Point defects in crystals that contain oxygen and their maximum gap near the Fermi level, change in volume per atom and distance to the site's neighbours

We calculated the maximum gap near the Fermi level, change in volume per atom and distance to the site's neighbours of 12 point defects in crystals that contain oxygen. The method was PBEsol. The calculations ran in the unnamed code.

```
crystal,crystal structure,defect,max. gap near the Fermi level (eV),change in volume (%),mean distance to neighbours (Å)
ZrHf3O8,P-4m2,8.33% Si,4.186,-1.1,1.69
GeO2,P3_221,5.56% F,2.886,2.8,1.94
ZnGeO3,R-3,"Si-doped, cell of 40 atoms",2.537,-1.1,1.81
Ba2SnO4,I4/mmm,"Pb-doped, cell of 35 atoms",2.270,1.5,2.15
LiO,P6_3/mmc,"Na-doped, cell of 72 atoms",2.184,1.7,2.24
ZrO2,P2_1/c,"Mo-doped, cell of 24 atoms",2.007,-1.2,2.10
Mg3Zn2O5,R-3m,6.67% F,1.898,3.4,2.25
Mg5Zn3O8,R3m,4.17% F,1.762,1.9,2.26
In2Ge2O7,Fd-3m,"B-doped, cell of 44 atoms",0.916,0.6,2.12
ScVO4,I4_1/a,"Ag-doped, cell of 24 atoms",0.883,0.2,1.97
ZnO,wurtzite,"Cl-doped, cell of 36 atoms",0.704,3.8,2.39
Bi2SeO2,I4/mmm,"Ga-doped, cell of 25 atoms",0.522,-0.9,1.90
```

As a rule, a larger distance to the site's neighbours goes with a larger change in volume per atom in this table. The tendency does not hold for Pb-doped Ba2SnO4 and GeO2 with 5.56% F. The distance to the site's neighbours of Pb-doped Ba2SnO4 is 2.15 Å, that of GeO2 with 5.56% F is 1.94 Å. The change in volume per atom of Pb-doped Ba2SnO4 is 1.5 %, that of GeO2 with 5.56% F is 2.8 %, so it is smaller for Pb-doped Ba2SnO4. Cl-doped ZnO has the largest distance to the site's neighbours, with 2.39 Å. ZrHf3O8 with 8.33% Si has the smallest, with 1.69 Å.